This table holds calculated values of the band gaps for 15 crystals of space group Pm. The calculations were done in GPAW at the PBE+D3(BJ) level. We take the crystal structures as relaxed earlier with PBEsol. The mean atomic mass is not a calculated result. It follows directly from the chemical formula.

```
crystal        mean atomic mass (u)  band gap (eV)
GaIn5Sb6                     114.53           0.00
SiGeSnPb                     106.66           0.00
AlGa5As3N3                    53.53           0.00
Ga3InAs3P                     72.47           0.25
Al5Ga3In2Sb10                 89.57           0.29
Al2Ga2SbAsP2                  56.51           0.36
Al2In2SbAsP2                  67.78           0.42
In4TeSeS2                     91.25           0.53
Al5GaSb6                      77.93           0.89
GaIn3O6                       51.02           0.95
Ga2In2SeS3                    68.03           1.15
Al5GaAs6                      54.51           1.44
Al5GaP6                       32.54           1.59
Al2GaInO6                     33.45           2.61
Si5GeN8                       23.22           4.11
```

For Al5GaP6 1.59 eV, Al5GaAs6 1.44 eV, Al5GaSb6 0.89 eV, which differ only in one element from the same group, the band gap decreases from each crystal to the next. There is a general tendency for the mean atomic mass to be lower in crystals whose band gap is larger. Not every pair follows this. Although In4TeSeS2 has a larger band gap than AlGa5As3N3 (0.53 eV against 0.00 eV), its mean atomic mass is higher (91.25 u against 53.53 u).